# Films that contain nickel: maximum atomic spin moment, density of states near the Fermi level and work function

This memo reports maximum atomic spin moment, density of states near the Fermi level and work function for 14 films that contain nickel. All values come from r2SCAN calculations in the unnamed plane-wave code. Before these runs, PBEsol relaxes each crystal structure.

```
crystal,crystal structure,film,max. spin moment of an atom (μB),DOS within 0.2 eV of the Fermi level (states/eV per atom),work function (eV)
Fe4Ni(100),–,"12 Å, Fe at the surface",3.0,0.60,3.96
FeCoNi(100),I4mm,6.1 Å,3.1,0.76,4.27
Mn2Ni5W3(110),–,"9 Å, Mn at the surface",3.9,0.70,4.34
CoNiCu(100),I4mm,4.9 Å,2.1,0.82,4.35
Ni2Pt(001),Immm,11.6 Å,1.1,1.18,4.37
CoNiPd(11-20),–,"8 Å, Pd at the surface",2.2,0.81,4.42
MnFeNiPt(110),P4mm,9.5 Å,4.1,0.59,4.65
FeCo2Ni3(110),P4mm,5.2 Å,3.1,0.88,4.65
MnCoNiPd(110),–,"8 Å, Co at the surface",3.7,0.60,4.69
CoNiPd2(110),Pmm2,8.5 Å,2.2,0.93,4.92
Fe2Co3NiPt(100),–,"10 Å, Pt at the surface",3.1,0.78,5.08
MnCo2Ni2Pt2W(110),–,"8 Å, W at the surface",3.3,0.72,5.11
Ni3PdPt2(100),–,"8 Å, Pt at the surface",0.9,1.09,5.37
NiPt3(001),C2/c,4.4 Å,1.2,0.90,5.47
```

The maximum atomic spin moment ranges from 0.9 μB for Ni3PdPt2(100) up to 4.1 μB for MnFeNiPt(110). The density of states near the Fermi level and the maximum atomic spin moment mostly move in opposite directions across the table.

The trend fails for MnCo2Ni2Pt2W(110) against Fe4Ni(100): MnCo2Ni2Pt2W(110) leads in density of states near the Fermi level (0.72 states/eV per atom against 0.60 states/eV per atom), but its maximum atomic spin moment is larger (3.3 μB against 3.0 μB). The 4 crystals that contain manganese have a mean maximum atomic spin moment of 3.8 μB, the others 2.2 μB.